Values for minimum direct gap and maximum zone-centre phonon frequency without LO shift of 8 crystals that contain iodine come from LDA calculations run in CP2K.

| crystal | structure | minimum direct gap (eV) | max. phonon at Γ, no LO shift (cm⁻¹) |
|---|---|---|---|
| Zn2AsI | P3m1 | 0.23 | 272.7 |
| ScAgI4 | P2/m | 0.64 | 239.0 |
| PTeI | P3m1 | 0.88 | 317.6 |
| CsCdI2Br | Pmmm | 1.20 | 169.8 |
| Tl3I2Br | P4/mmm | 1.54 | 103.8 |
| CdPbI4 | P3m1 | 2.08 | 143.3 |
| YBiI6 | R3 | 2.72 | 178.4 |
| RbKIBr | R3m | 3.74 | 133.9 |

A higher maximum zone-centre phonon frequency without LO shift usually goes with a smaller minimum direct gap. YBiI6 and Tl3I2Br go against this: YBiI6 has the higher maximum zone-centre phonon frequency without LO shift (178.4 cm⁻¹ vs 103.8 cm⁻¹), yet its minimum direct gap is larger (2.72 eV vs 1.54 eV).